### Properties of sheets that contain germanium: mean nearest-neighbour distance, band gap and work function

This table contains mean nearest-neighbour distance, band gap and work function of 6 sheets that contain germanium, computed at the PBE+D3(BJ) level with GPAW 26.7.0.

| crystal | form | mean nearest-neighbour distance (Å) | band gap (eV) | work function (eV) |
|---|---|---|---|---|
| GeSe2 | turned 180°, Se over a deeper Se | 2.568 | 0.0 | 5.515 |
| CrWGe2Te6 | 2 layers | 2.605 | 0.0 | 4.701 |
| Al2GeI2 | turned 180°, I over I | 2.742 | 0.0 | 4.490 |
| Ge2P2Te | 2 layers | 2.428 | 0.0 | 5.042 |
| GeSeS | 4 layers | 2.478 | 0.0 | 5.673 |
| Tl2GePbTe2 | parallel, Te over Tl | 2.814 | 0.0 | 4.981 |

The mean nearest-neighbour distance is largest for Tl2GePbTe2 and smallest for Ge2P2Te, with values of 2.814 Å and 2.428 Å respectively. In general, the work function is smaller where the mean nearest-neighbour distance is larger. An exception is seen for GeSe2 and Ge2P2Te: GeSe2 has the larger mean nearest-neighbour distance of the two (2.568 Å against 2.428 Å), yet its work function is larger (5.515 eV against 5.042 eV).